## Defect formation energy and maximum shift of a host atom across a set of tin interstitials in crystals that contain sulfur

Each row of the table is one of 11 tin interstitials in crystals that contain sulfur, and the columns give the defect formation energy and maximum shift of a host atom. These numbers were not measured but calculated, with PET-OMat-S+D3(BJ) in UPET.

| crystal | crystal structure | defect | defect formation energy (eV) | max. shift of a host atom (Å) |
|---|---|---|---|---|
| Pt2Sn2SeS7 | P3m1 | Sn interstitial, cell of 37 atoms | 0.8 | 0.6 |
| Sn2SeS3 | P3m1 | Sn interstitial, cell of 25 atoms | 0.3 | 0.4 |
| TiSn2Se3S3 | P3m1 | Sn interstitial, cell of 37 atoms | 0.4 | 0.4 |
| SnSeS | P3m1 | Sn interstitial, +0.8% biaxial strain in the (0001) plane, cell of 28 atoms | 0.6 | 0.5 |
| HfSn3S8 | Cm | Sn interstitial, cell of 25 atoms | 0.1 | 0.5 |
| HfSn2SeS5 | P3m1 | Sn interstitial, cell of 37 atoms | 0.0 | 1.4 |
| Sn4SeS7 | Pm | Sn interstitial, cell of 25 atoms | 0.4 | 1.2 |
| ZrSn2Se2S4 | P3m1 | Sn interstitial, cell of 37 atoms | 0.4 | 0.4 |
| ZrSn4S10 | P-3m1 | Sn interstitial, cell of 46 atoms | 0.4 | 0.5 |
| HfSnSeS3 | P3m1 | Sn interstitial, cell of 25 atoms | 1.1 | 0.5 |
| TiSnSeS3 | P3m1 | Sn interstitial, cell of 25 atoms | 0.3 | 0.5 |

Among these crystals, the defect formation energy is highest for the Sn interstitial in HfSnSeS3, where it reaches 1.1 eV. It is lowest for the Sn interstitial in HfSn2SeS5, at 0.0 eV. Sorting the crystals by maximum shift of a host atom does not bring any order into the defect formation energy. In this table, the two properties are not clearly related.